The table below lists the volume per atom, density of states near the Fermi level and density of 16 crystals that contain mercury, all calculated with PBEsol in the unnamed plane-wave code.

| crystal | volume per atom (Å³) | DOS within 0.2 eV of the Fermi level (states/eV per atom) | density (g/cm³) |
|---|---|---|---|
| CaHgBr3 (R3c) | 31.7 | 0.471 | 5.03 |
| Eu2HgTe2Se (I4/mmm) | 30.2 | 2.382 | 7.68 |
| Ac4CdHgGe2 (R-3m) | 29.9 | 0.966 | 9.48 |
| Ac4CuHgGe2 (R-3m) | 28.4 | 0.903 | 9.63 |
| CaHg (CsCl type) | 25.7 | 0.556 | 7.77 |
| HgGeTeS (P4/mmm) | 23.6 | 0.259 | 7.60 |
| LuHg (CsCl type) | 23.1 | 0.731 | 13.48 |
| HgSe (I4/mmm) | 23.0 | 0.464 | 10.07 |
| HgSe (rock salt) | 22.8 | 0.510 | 10.19 |
| Cd3HgSe4 (R-3m) | 22.4 | 0.392 | 7.90 |
| HgS (rock salt) | 20.3 | 0.452 | 9.53 |
| LiHg3 (P6_3/mmc) | 20.2 | 0.309 | 12.52 |
| HgPbF3 (R3c) | 17.2 | 0.553 | 9.00 |
| FeHgPb2O4 (P4/mmm) | 16.7 | 0.311 | 9.13 |
| CdHgO2 (P4/mmm) | 13.5 | 0.170 | 10.58 |
| Cd3HgO4 (Pm-3m) | 13.2 | 0.119 | 9.45 |

The volume per atom ranges from 13.2 Å³ for Cd3HgO4 up to 31.7 Å³ for CaHgBr3. The volume per atom and the density of states near the Fermi level broadly move together here, with a larger volume per atom typically paired with a higher density of states near the Fermi level.

One exception to this is HgGeTeS, which has a larger volume per atom than HgPbF3 (23.6 Å³ against 17.2 Å³), yet its density of states near the Fermi level of 0.259 states/eV per atom is lower than the 0.553 states/eV per atom of HgPbF3. The 3 crystals that contain oxygen have a mean volume per atom of 14.5 Å³, while the others average 24.5 Å³.